Computed ionisation energy and band gap for films with (11-20) faces

The table below lists ionisation energy and band gap for 9 films with (11-20) faces, calculated with LDA in SIESTA. The structures had been relaxed with HSE06 beforehand.

| crystal | crystal structure | film | ionisation energy (eV) | band gap (eV) |
|---|---|---|---|---|
| RbGaSbH(11-20) | P3m1 | 10.9 Å | 3.91 | 1.41 |
| ZnInAsTe(11-20) | R3m | 4.3 Å | 5.38 | 1.76 |
| BaMg2As2(11-20) | P-3m1 | 6.7 Å | 3.67 | 0.59 |
| MgSnPbSe3(11-20) | P3m1 | 4.1 Å | 5.13 | 1.78 |
| Zn2Cd2SeS3(11-20) | R3m | 4.0 Å | 6.12 | 2.51 |
| Mg3N2(11-20) | R-3c | 8.1 Å | 2.75 | 0.57 |
| ZnInAsSe(11-20) | R3m | 16.7 Å | 5.28 | 0.80 |
| CuScO2(11-20) | R-3m | 8.0 Å | 4.59 | 2.27 |
| ZnHgS2(11-20) | R3m | 7.9 Å | 6.07 | 1.58 |

The band gap of Zn2Cd2SeS3(11-20) is the largest in the set (2.51 eV), and that of Mg3N2(11-20) is the smallest (0.57 eV). Ionisation energy tends to follow band gap: the entries with a larger band gap mostly show a higher ionisation energy. Compare CuScO2(11-20) with ZnHgS2(11-20): band gap 2.27 eV against 1.58 eV, so CuScO2(11-20) has the larger band gap. Its ionisation energy, 4.59 eV, is still lower than the 6.07 eV of ZnHgS2(11-20). Splitting the table, the 3 crystals that contain magnesium average 0.98 eV in band gap, against 1.72 eV for all others.